The table below holds calculated values of work function and density of states near the Fermi level for 8 films that contain phosphorus. All of them come from RPBE runs in VASP. Before these calculations, PBEsol relaxes the crystal structures.

| crystal | crystal structure | film | work function (eV) | DOS within 0.2 eV of the Fermi level (states/eV per atom) |
|---|---|---|---|---|
| HfCu2P2(10-11) | P-3m1 | 8.6 Å | 5.122 | 0.4 |
| Mo3PC2(10-10) | – | 8 Å, P at the surface | 4.830 | 0.7 |
| MnP(100) | Pnma | 7.7 Å | 4.694 | 0.7 |
| Nb2AsP(010) | Imm2 | 8.5 Å | 4.441 | 0.7 |
| MoP(11-20) | WC type | 8.0 Å | 4.401 | 0.9 |
| ZrCu2P2(0001) | P-3m1 | 18.2 Å | 4.377 | 0.2 |
| NbMnP(010) | Pnma | 7.1 Å | 4.176 | 0.9 |
| Ta2AsP(11-20) | – | 10 Å, As at the surface | 4.058 | 0.5 |

- Ta2AsP(11-20) shows the smallest work function, 4.058 eV, and HfCu2P2(10-11) the largest, 5.122 eV.
- Sorting by the work function leaves the density of states near the Fermi level without any clear pattern.
- Compare MoP(11-20) and ZrCu2P2(0001): similar work functions (4.401 eV, 4.377 eV), clearly different densities of states near the Fermi level (0.9 states/eV per atom, 0.2 states/eV per atom).